## Exercise: comparing distance to the site's neighbours and substitution energy across point defects in crystals that contain bismuth

We start from a table of 12 point defects in crystals that contain bismuth. For each one it gives the distance to the site's neighbours and substitution energy, as calculated with PET-OMAD-S in UPET.

| crystal | crystal structure | defect | mean distance to neighbours (Å) | substitution energy (eV) |
|---|---|---|---|---|
| KBi2 | cubic Laves | Sb-doped, cell of 24 atoms | 3.303 | 0.07 |
| RbBi2 | cubic Laves | In-doped, cell of 24 atoms | 3.271 | 0.16 |
| K2AgBiSb2 | P-4m2 | Pb-doped, cell of 24 atoms | 3.047 | -0.13 |
| Ca3Ag3BiP2 | P-6 | Se-doped, cell of 27 atoms | 3.013 | -0.59 |
| BiSb3 | R3m | Ge-doped, cell of 28 atoms | 2.997 | 0.27 |
| BaMg2Bi2 | P-3m1 | Te-doped, cell of 30 atoms | 2.988 | -1.00 |
| Li4Ag2PbBi | R3m | Al-doped, cell of 32 atoms | 2.852 | 1.02 |
| PtBiSb | R3 | Pb-doped, cell of 24 atoms | 2.809 | 0.65 |
| In3Bi3S8 | R-3m | Cd-doped, cell of 28 atoms | 2.725 | -0.19 |
| Cu3BiSe4 | I-42m | Sn-doped, cell of 32 atoms | 2.607 | -0.72 |
| Pt3Bi2S2 | I2_13 | Br-doped, cell of 28 atoms | 2.554 | 0.84 |
| BiVO4 | I4_1/a | Zr-doped, cell of 24 atoms | 1.988 | -0.73 |

In this table, the substitution energy and the distance to the site's neighbours show no clear relation. An almost equal substitution energy does not guarantee a similar distance to the site's neighbours. Sn-doped Cu3BiSe4 and Zr-doped BiVO4 have substitution energies of -0.72 eV and -0.73 eV, yet distances to the site's neighbours of 2.607 Å and 1.988 Å. We consider neutral defects only, with energies given for atoms exchanged with the pure elements.